## Calculated maximum atomic spin moments across crystals that contain oxygen

Below are calculated maximum atomic spin moments for 12 crystals that contain oxygen. The calculations used r2SCAN and ran in VASP. A separate method, PBE+U, was used earlier to relax the crystal structures. The mean atomic mass is bookkeeping. It follows from the formula of each crystal.

| crystal | structure | max. spin moment of an atom (μB) | mean atomic mass (u) |
|---|---|---|---|
| MnCr3Ag4O8 | C2/m | 3.8 | 48.15 |
| NaV4Fe3O12 | R-3 | 3.6 | 29.31 |
| Na3LiFeO3 | Cc | 3.5 | 22.47 |
| La2FeO4 | Cmce | 3.5 | 56.81 |
| CsCoGeO4 | Pna2_1 | 3.0 | 46.92 |
| La2YCr3O9 | P6_3cm | 2.9 | 44.45 |
| KCrAlO4 | Imm2 | 1.9 | 26.01 |
| Rb2NiSi2O6 | C222_1 | 1.7 | 34.71 |
| VIn2Ni3O8 | R-3m | 1.6 | 41.76 |
| Li2NbNi3O8 | P6_3mc | 1.0 | 29.35 |
| Sr2V3Ag2O10 | Fmm2 | 0.9 | 41.40 |
| Ga2Co2Sb2O9 | Pbam | 0.0 | 42.99 |

The maximum atomic spin moment ranges from 0.0 μB for Ga2Co2Sb2O9 up to 3.8 μB for MnCr3Ag4O8. The mean atomic mass and the maximum atomic spin moment vary here without a clear connection.